# Calculated minimum direct gap and effective electron mass of crystals that contain nitrogen

This table gathers calculated values of minimum direct gap and effective electron mass for 6 crystals that contain nitrogen. The calculations used revTPSS and were run in VASP 6.6.1. All structures had been relaxed with LDA before these calculations.

```
crystal    structure  minimum direct gap (eV)  electron mass (mₑ)
ZnSiN2           R3m                      0.8               0.225
ScInN2            Cm                      1.4               0.225
Zr2SiN4           Pm                      2.2               0.941
SiGeSn2N4     Pmc2_1                      1.2               0.267
Mg2SiGeN4       P2_1                      3.7               0.299
Sc2AlInN4       P2/m                      1.5               0.470
```

Crystals with a larger effective electron mass tend to have a larger minimum direct gap as well. For Zr2SiN4 and Mg2SiGeN4 the pattern is reversed: Zr2SiN4 leads in effective electron mass (0.941 mₑ against 0.299 mₑ), yet its minimum direct gap is smaller (2.2 eV against 3.7 eV).